The Fermi velocity and density of states near the Fermi level below were calculated for 6 crystals of the CsCl type that contain nickel with PBE+SOC, using Elk 10.4.9. Structures were relaxed beforehand with PBE. Mean atomic mass comes from the formula, not from the calculations.

| crystal | mean Fermi velocity (×10⁵ m/s) | mean atomic mass (u) | DOS within 0.2 eV of the Fermi level (states/eV per atom) |
|---|---|---|---|
| ZnNi | 4.6 | 62 | 0.608 |
| GaNi | 7.0 | 64 | 0.457 |
| NiSi | 6.7 | 43 | 0.326 |
| NiGe | 6.2 | 66 | 0.531 |
| AlNi | 7.2 | 43 | 0.430 |
| TiNi | 3.3 | 53 | 1.409 |

As Fermi velocity rises, density of states near the Fermi level mostly falls. Compare GaNi with NiSi. With 7.0 ×10⁵ m/s, GaNi has the higher Fermi velocity (against 6.7 ×10⁵ m/s), yet its density of states near the Fermi level of 0.457 states/eV per atom is higher than the 0.326 states/eV per atom of NiSi. Of all entries, TiNi has the highest density of states near the Fermi level (1.409 states/eV per atom) and NiSi the lowest (0.326 states/eV per atom).